**Net spin moment per atom and density of states near the Fermi level computed for crystals that contain vanadium**

For 11 crystals that contain vanadium, the net spin moment per atom and density of states near the Fermi level were calculated with PBEsol in GPAW 26.7.0 and are given in the table. The mean atomic mass column follows directly from the formula, not from the calculations.

```
crystal     structure  net moment per atom (μB)  mean atomic mass (u)  DOS within 0.2 eV of the Fermi level (states/eV per atom)
Sr2VPO6        P4/mmm                     0.140                    35                                                       0.20
NbVO4           P-4m2                     0.329                    35                                                       0.34
Ba2VGeS6        P-3m1                     0.100                    59                                                       0.36
NaVSeO           Pmm2                     0.500                    42                                                       0.37
VBO3             R-3c                     0.400                    22                                                       0.42
VMnBiAs          P3m1                     0.953                    97                                                       0.62
VNiAs2         Pmn2_1                     0.203                    65                                                       0.67
VTe2        CdI2 type                     0.190                   102                                                       0.73
ZrVN2          P4/mmm                     0.203                    43                                                       0.73
TiVCd3Cu3        P4mm                     0.057                    78                                                       0.74
Ti3V3Si2Ge        P-6                     0.159                    47                                                       1.06
```

The largest net spin moment per atom in the table is found for VMnBiAs (0.953 μB), the smallest for TiVCd3Cu3 (0.057 μB). For these crystals, the mean atomic mass shows no clear dependence on the net spin moment per atom.